Crystals that contain tantalum compared by density, volume per atom and formation energy

The table lists density, volume per atom and formation energy for 15 crystals that contain tantalum, calculated with PBE in CP2K. Unlike the other columns, the mean atomic mass comes from the formula and was not calculated.

```
crystal            density (g/cm³)  volume per atom (Å³)  formation energy (eV/atom)  mean atomic mass (u)
LuTaO4 (C2/c)                 9.62                  12.1                       -3.27                 69.99
HfTaN2 (Pmmn)                14.53                  11.1                       -1.51                 96.86
Ta5NbN6 (Cm)                 13.07                  11.5                       -1.29                 90.14
Ta5WC2N4 (Cm)                14.06                  11.5                       -0.95                 97.39
Ta4C3 (R3m)                  14.65                  12.3                       -0.69                108.55
TaNb3C4 (Pm-3m)               9.32                  11.3                       -0.63                 63.46
ZrTa4WC6 (P3m1)              13.22                  11.2                       -0.61                 89.24
Ta5AlC6 (Pmmm)               12.76                  10.9                       -0.58                 83.65
Ta2NbWSe8 (P-1)               8.00                  22.0                       -0.49                105.87
TaNbSi4 (F222)                7.21                  14.8                       -0.47                 64.37
HfTaGaCo3 (P-6m2)            12.26                  13.7                       -0.32                100.99
TiTa2MoSi8 (Pmm2)             6.85                  14.7                       -0.29                 60.87
TiTa2WSi4 (Pmm2)              9.45                  15.5                       -0.24                 88.24
Ta2CdMo (Heusler)            13.19                  17.9                        0.30                142.56
TaNbW (P3m1)                 14.09                  18.0                        0.33                152.57
```

Ta2NbWSe8 tops the table in volume per atom with 22.0 Å³, while Ta5AlC6 comes last with 10.9 Å³. The formation energy and the volume per atom tend to rise together: a higher formation energy usually comes with a larger volume per atom. Ta5AlC6 and LuTaO4 go against this. The formation energy is -0.58 eV/atom for Ta5AlC6 and -3.27 eV/atom for LuTaO4, while the volume per atom is 10.9 Å³ for Ta5AlC6 and 12.1 Å³ for LuTaO4, so Ta5AlC6 has the smaller volume per atom despite its higher formation energy. Another case that does not fit is TiTa2MoSi8 compared with Ta2NbWSe8. With -0.29 eV/atom, TiTa2MoSi8 has a higher formation energy than Ta2NbWSe8 with -0.49 eV/atom, and still the volume per atom of TiTa2MoSi8 (14.7 Å³) is smaller than that of Ta2NbWSe8 (22.0 Å³). Of the crystals in the table, 5 contain carbon. Their mean volume per atom is 11.4 Å³, and that of the others is 15.1 Å³.